## Estimated Vickers hardness, elastic constant C33 and longitudinal speed of sound of crystals that contain indium

The following table collects estimated Vickers hardness, elastic constant C33 and longitudinal speed of sound for 9 crystals that contain indium. These are calculated values, obtained with PET-MAD-S 1.6 using UPET.

```
crystal             estimated Vickers hardness (GPa)  C33 (GPa)  longitudinal speed of sound (km/s)
Ga2InSb2As (I-4m2)                                 4       76.3                               3.966
In5SbAs2P2 (I-4m2)                                 4       77.6                               4.114
In5As4P (I-4m2)                                    4       78.1                               4.090
GaIn2As3 (I-4m2)                                   5       86.4                               4.220
In2SbAs (R3m)                                      3       89.2                               3.708
Ga5InSb6 (P3m1)                                    4       95.6                               3.852
GaIn5SbAs5 (P3m1)                                  4      112.4                               4.008
AlIn5P6 (P3m1)                                     5      138.8                               5.027
AlInP2 (P3m1)                                      6      152.9                               5.738
```

There is a tendency in the table for the estimated Vickers hardness to be higher where the longitudinal speed of sound is higher. The 6 crystals that contain arsenic have a mean longitudinal speed of sound of 4.018 km/s, while the others average 4.872 km/s. Of all the crystals listed, AlInP2 has the highest longitudinal speed of sound, at 5.738 km/s. The lowest longitudinal speed of sound belongs to In2SbAs, at 3.708 km/s.